## Table of outward shift of the neighbours, defect formation energy and maximum shift of a host atom for point defects in crystals that contain nickel

For 13 point defects in crystals that contain nickel, the outward shift of the neighbours, defect formation energy and maximum shift of a host atom were calculated with PET-OMat-S using UPET, and the results are given below.

| crystal | crystal structure | defect | mean outward shift of neighbours (Å) | defect formation energy (eV) | max. shift of a host atom (Å) |
|---|---|---|---|---|---|
| CaNi4Si2Pb | P-6m2 | Si-on-Pb antisite, cell of 32 atoms | -0.228 | -0.2 | 0.28 |
| ZnNi2Ge | Heusler | Zn vacancy, cell of 31 atoms | -0.039 | 0.7 | 0.05 |
| NiTeSe | P3m1 | Se-on-Te antisite, cell of 27 atoms | -0.039 | -0.1 | 0.05 |
| Fe3Ni | Fm-3m | Fe vacancy (next to 4 Fe and 4 Ni), cell of 31 atoms | -0.032 | 1.5 | 0.04 |
| Al3Ni2Cu | Cmmm | Cu vacancy, cell of 23 atoms | -0.030 | 0.3 | 0.12 |
| ZnNi | P4/mmm | Ni-on-Zn antisite, +3% biaxial strain in the (001) plane, cell of 32 atoms | -0.021 | 1.1 | 0.05 |
| MnCo2Ni | Pmm2 | Co vacancy (next to 6 Co, 4 Mn and 2 Ni), cell of 31 atoms | -0.019 | 1.8 | 0.05 |
| ScNiSb | half-Heusler | Ni-on-Sb antisite, cell of 24 atoms | -0.005 | 3.3 | 0.07 |
| FeNi6Pt | P4/mmm | Fe-on-Ni antisite (next to 8 Ni and 4 Pt), cell of 32 atoms | -0.001 | -0.2 | 0.01 |
| Al5Ni2 | C2/m | Al-on-Ni antisite, cell of 28 atoms | 0.041 | 2.2 | 0.21 |
| NiRhAs | P4/nmm | As-on-Ni antisite, cell of 24 atoms | 0.044 | 3.3 | 0.22 |
| CoNi3Si8 | Pm-3m | Si-on-Ni antisite, cell of 24 atoms | 0.101 | 3.5 | 0.10 |
| MnCoNiSn | F-43m | Sn-on-Co antisite, cell of 32 atoms | 0.140 | 2.6 | 0.18 |

The outward shift of the neighbours is largest for the Sn-on-Co antisite in MnCoNiSn (0.140 Å) and smallest for the Si-on-Pb antisite in CaNi4Si2Pb (-0.228 Å). Where the outward shift of the neighbours is larger, the defect formation energy is mostly higher too. The tendency does not hold for the Fe-on-Ni antisite in FeNi6Pt and the Fe vacancy in Fe3Ni. Although the outward shift of the neighbours of the Fe-on-Ni antisite in FeNi6Pt, -0.001 Å, is larger than that of the Fe vacancy in Fe3Ni, -0.032 Å, its defect formation energy of -0.2 eV is lower than the 1.5 eV of the Fe vacancy in Fe3Ni. Of the crystals, 3 contain cobalt. Their mean outward shift of the neighbours is 0.074 Å, compared with -0.031 Å for the remainder.

Each defect is neutral, and its energy assumes that atoms are exchanged with the pure elements.